The values in this table are calculated band gaps for 9 crystals that contain selenium, obtained with PBE0 as implemented in VASP 6.6.1. Geometries were taken from a prior relaxation with PBEsol. Mean atomic masses come from the formulas, not from the calculations.

```
crystal     structure  band gap (eV)  mean atomic mass (u)
MnZnSe2          P3m1           2.36                 69.56
ZnSe         wurtzite           3.19                 72.18
BaCuSeF        P4/nmm           3.24                 74.71
Sr3GeSe4        Pm-3m           2.25                 81.42
ZnCdSe2          P3m1           2.44                 83.93
AlInAg2Se4       Aem2           1.34                 84.18
RuSe2            Pnnm           2.02                 86.34
MgPb2SeS2       P-3m1           1.36                 96.97
Hg7Se6S          Imm2           0.23                136.43
```

The largest band gap in the table belongs to BaCuSeF, at 3.24 eV, and the smallest to Hg7Se6S, at 0.23 eV. Where the band gap is larger, the mean atomic mass is mostly lower. BaCuSeF departs from this pattern relative to MnZnSe2. Its band gap is larger, 3.24 eV against 2.36 eV, while its mean atomic mass is higher, 74.71 u against 69.56 u.